### Calculated density and volume per atom for crystals of space group P6_3mc

Calculated with PET-MAD-S 1.6+D3(BJ) in UPET, the density and volume per atom of 9 crystals of space group P6_3mc are collected in the table below. No calculation is involved in the mean atomic mass, which is taken from the formula.

| crystal | density (g/cm³) | volume per atom (Å³) | mean atomic mass (u) |
|---|---|---|---|
| MgS | 2.09 | 22.35 | 28.2 |
| K5AuAsP | 3.20 | 32.36 | 62.3 |
| K5AuSbP | 3.24 | 34.91 | 68.1 |
| AlSe | 3.54 | 24.88 | 53.0 |
| AlGa2P3 | 3.58 | 20.07 | 43.2 |
| K5AuBiP | 3.69 | 35.57 | 79.1 |
| CdCl2 | 4.11 | 24.69 | 61.1 |
| InTeCl | 5.07 | 30.33 | 92.6 |
| CdBr2 | 5.26 | 28.66 | 90.7 |

Crystals with a higher mean atomic mass mostly have a larger volume per atom as well. Not every pair follows this. For InTeCl, the mean atomic mass is higher than for K5AuSbP (92.6 u against 68.1 u), but the volume per atom is smaller (30.33 Å³ against 34.91 Å³). Close in mean atomic mass (62.3 u and 61.1 u), K5AuAsP and CdCl2 are clearly apart in volume per atom (32.36 Å³ and 24.69 Å³). As with all such calculations, the results say nothing about whether every crystal here can be made, and some are only on paper.